Table of defect formation energy and gap between filled and empty levels for point defects in crystals that contain indium

Below are the defect formation energy and gap between filled and empty levels of 8 point defects in crystals that contain indium. All values come from PBE calculations run in VASP.

| crystal | crystal structure | defect | defect formation energy (eV) | gap between filled and empty levels (eV) |
|---|---|---|---|---|
| In8As7P | R3 | As-on-In antisite (site 1 of 4), cell of 32 atoms | 0.9 | 0.09 |
| InP | zinc blende | P interstitial, cell of 33 atoms | 3.1 | 0.00 |
| GaInCu2O4 | P-6m2 | O interstitial, cell of 49 atoms | 0.1 | 0.16 |
| Al3GaIn2N6 | P3m1 | In-on-Al antisite (site 2 of 3), cell of 36 atoms | 2.8 | 0.80 |
| Y3Sc4InN8 | Pm | Y-on-Sc antisite (site 3 of 4), cell of 32 atoms | 0.4 | 0.49 |
| In3Sb2As | C222_1 | Sb-on-As antisite, cell of 24 atoms | 0.3 | 0.00 |
| GaInAsP | P3m1 | As vacancy (site 3 of 3), cell of 35 atoms | 1.8 | 0.00 |
| Al2InN3 | Cmc2_1 | In vacancy, cell of 47 atoms | 5.6 | 0.12 |

The gap between filled and empty levels and the defect formation energy appear unrelated in this table, at least in any clear way.